Crystals of space group I4/mmm, computed density of states near the Fermi level, bulk modulus and volume per atom

For 8 crystals of space group I4/mmm, the density of states near the Fermi level, bulk modulus and volume per atom were calculated with PBEsol using VASP. The results are collected in the following table.

```
crystal  DOS within 0.2 eV of the Fermi level (states/eV per atom)  bulk modulus (GPa)  volume per atom (Å³)
Li3Pd                                                          0.3                  39                14.188
SnH2                                                           0.2                  49                12.126
AlCu2                                                          0.2                 145                12.262
HfH2                                                           0.2                 158                 8.430
VSi2                                                           0.4                 185                12.521
TaNb6                                                          1.5                 187                17.486
AgW4                                                           0.9                 252                15.985
HfV2CN2                                                        0.7                 293                 9.783
```

HfV2CN2 shows the highest bulk modulus, 293 GPa, whereas Li3Pd shows the lowest, 39 GPa. Crystals with a higher density of states near the Fermi level tend to have a higher bulk modulus as well.

Li3Pd and AlCu2 run against this tendency. Li3Pd has the higher density of states near the Fermi level of the two (0.3 states/eV per atom against 0.2 states/eV per atom), yet its bulk modulus is lower (39 GPa against 145 GPa). The same departure is seen for TaNb6 relative to HfV2CN2. Although TaNb6 has the higher density of states near the Fermi level (1.5 states/eV per atom against 0.7 states/eV per atom for HfV2CN2), its bulk modulus, 187 GPa, is lower than that of HfV2CN2, which is 293 GPa.